## Crystals that contain selenium: band gaps

What follows are the calculated band gaps of 11 crystals that contain selenium. The method was PBEsol+D3, and the program was PySCF. The atomic positions and cells come from an earlier relaxation with PBEsol. Unlike the other columns, the mean atomic mass is not a calculated value. It is read off the formula.

\begin{tabular}{lrrr}
\hline
crystal & structure & mean atomic mass (u) & band gap (eV) \\
\hline
Cd4Te2SeS & I-42m & 102.0 & 0.391 \\
Cd4Te2SeS & Amm2 & 102.0 & 0.347 \\
Cd8Te4SeS3 & P3m1 & 99.1 & 0.000 \\
Cd3HgSe4 & P3m1 & 106.7 & 0.000 \\
Li4SeS & P4/mmm & 23.1 & 3.256 \\
Hg3Te2Se & I-4m2 & 156.0 & 0.000 \\
Zn2SeS & P-4m2 & 60.4 & 1.488 \\
Al2Se3 & R3 & 58.2 & 0.974 \\
Li8SeS3 & Pm-3m & 19.2 & 3.333 \\
Cd2SeS & P3m1 & 84.0 & 0.631 \\
Cd4Te2SeS & Pmm2 & 102.0 & 0.368 \\
\hline
\end{tabular}

On average, the band gap is 0.289 eV for the 6 crystals that contain cadmium. For the rest, it is 1.810 eV. In most cases, the crystals with the larger band gap show the lower mean atomic mass. The tendency does not hold for Cd4Te2SeS (I-42m) and Cd8Te4SeS3. Of the two, Cd4Te2SeS (I-42m) has the larger band gap, at 0.391 eV compared with 0.000 eV. But its mean atomic mass of 102.0 u is higher than the 99.1 u of Cd8Te4SeS3.